We calculated the substitution energy, change in volume per atom and distance to the site's neighbours of 14 silicon-doped crystals with PBE. The calculations were run in GPAW, and the results are collected in the table below.

```
crystal	crystal structure	defect	substitution energy (eV)	change in volume (%)	mean distance to neighbours (Å)
AlIn	R-3m	Si-doped, cell of 32 atoms	0.5	-1.754	3.0401
BeGeAs2	R3m	Si-doped, cell of 28 atoms	-0.1	-0.714	2.4057
Ge5Sn3	R3	Si-doped, cell of 32 atoms	0.2	-0.562	2.4890
Al10WMo	P312	Si-doped, cell of 36 atoms	0.2	-0.505	2.7725
Al4C3	R-3m	Si-doped, cell of 28 atoms	1.9	-0.495	1.8339
AlInAsP	P3m1	Si-doped, cell of 36 atoms	1.4	-0.351	2.5124
La6GaAs	P4/mmm	Si-doped, cell of 32 atoms	1.0	0.121	3.4316
Na2LiGaAs2	Cmce	Si-doped, cell of 24 atoms	1.9	0.127	2.6163
Ga4BiSb3	P-4m2	Si-doped, cell of 32 atoms	0.8	0.251	2.7034
TaNb2AsP2	Cm	Si-doped, cell of 36 atoms	1.4	0.285	2.5957
AlCuS2	I-42d	Si-doped, cell of 32 atoms	2.9	0.534	2.3330
SrCuP	P6_3/mmc	Si-doped, cell of 24 atoms	1.4	1.183	2.3913
Zn2PBr	R3m	Si-doped, +1% biaxial strain in the (0001) plane, cell of 28 atoms	1.7	1.418	2.3643
B4PN3	Cm	Si-doped, cell of 32 atoms	4.6	4.902	1.9130
```

Among these crystals the substitution energy is highest for Si-doped B4PN3 and lowest for Si-doped BeGeAs2, with values of 4.6 eV and −0.1 eV. The change in volume per atom and the substitution energy tend to go together here. Where the change in volume per atom is larger, the substitution energy is mostly higher as well.

Compare Si-doped Ga4BiSb3 with Si-doped Al4C3: the change in volume per atom of Si-doped Ga4BiSb3 is larger (0.251 % against −0.495 %), while its substitution energy is lower (0.8 eV against 1.9 eV). This runs against the tendency. Averaged over the 5 crystals that contain phosphorus, the substitution energy is 2.1 eV, compared with 1.0 eV for the rest.

These energies describe neutral defects, where atoms are exchanged with the pure elements.